We used UPET with PET-MAD-S 1.6 to calculate the mean nearest-neighbour distance and surface energy of 15 films with (001) faces. The table shows the values.

```
crystal         crystal structure    film  mean nearest-neighbour distance (Å)  surface energy (J/m²)
Li9Bi2Sb(001)                Immm  14.0 Å                                 2.77                   0.59
Ag(001)                       fcc  10.4 Å                                 2.88                   1.04
WSi2(001)                  I4/mmm   7.8 Å                                 2.55                   2.18
NaIO4(001)                 I4_1/a   8.8 Å                                 1.90                   0.26
GeO2(001)                  rutile   5.8 Å                                 1.79                   1.27
Zn2As3I(001)                 C2/c  11.6 Å                                 2.49                   0.80
RbBr(001)               rock salt  10.2 Å                                 3.43                   0.13
SnF2(001)                P4_12_12  12.4 Å                                 2.07                   0.12
Ta(001)                       bcc  13.1 Å                                 2.80                   2.80
Pb4TeSe2S(001)               C2/m  14.2 Å                                 2.84                   0.37
Ti6Al5Ga(001)                C2/m  11.8 Å                                 2.78                   1.91
LuN(001)                rock salt   9.5 Å                                 2.29                   1.52
Pd(001)                       fcc  11.7 Å                                 2.75                   1.74
SnS2(001)                   Fd-3m   7.9 Å                                 2.52                   0.41
TiAl2(001)               I4_1/amd  12.1 Å                                 2.73                   1.68
```

At 3.43 Å, the mean nearest-neighbour distance of RbBr(001) is the largest in the set. The mean nearest-neighbour distance of GeO2(001) is the smallest, at 1.79 Å. In this set, the mean nearest-neighbour distance does not follow the surface energy in any clear way.